The 6 point defects in crystals that contain nitrogen in the following table were each treated with PBEsol in VASP, and the table shows the calculated maximum gap near the Fermi level, change in volume per atom and distance to the site's neighbours.

| crystal | crystal structure | defect | max. gap near the Fermi level (eV) | change in volume (%) | mean distance to neighbours (Å) |
|---|---|---|---|---|---|
| Sc3AlN4 | I4/mmm | Pb-doped, cell of 32 atoms | 0.429 | 3.6 | 2.36 |
| Ge5SnN8 | R-3m | O-doped, cell of 28 atoms | 0.834 | 1.4 | 2.12 |
| Sc2Al2In3N7 | R3m | 4.76% O | 1.522 | 0.3 | 2.28 |
| AlBPN | R3m | O-doped, cell of 28 atoms | 0.484 | -0.1 | 1.75 |
| Ba2H3NO6 | P-62m | K-doped, cell of 24 atoms | 2.863 | -0.6 | 2.91 |
| SiGeSnN4 | I2_12_12_1 | Al-doped, cell of 28 atoms | 1.782 | -2.1 | 1.88 |

There is a general tendency for the change in volume per atom to fall as the maximum gap near the Fermi level rises: a larger maximum gap near the Fermi level mostly goes with a smaller change in volume per atom. O-doped Ge5SnN8 and O-doped AlBPN go against this tendency. The maximum gap near the Fermi level is larger for O-doped Ge5SnN8 (0.834 eV) than for O-doped AlBPN (0.484 eV), whereas the change in volume per atom of O-doped Ge5SnN8, 1.4 %, is larger than that of O-doped AlBPN, -0.1 %. Averaged over the 3 crystals that contain aluminium, the maximum gap near the Fermi level is 0.812 eV. The remaining crystals average 1.826 eV. At the top of the range for maximum gap near the Fermi level is K-doped Ba2H3NO6, with 2.863 eV. At the bottom is Pb-doped Sc3AlN4, with 0.429 eV.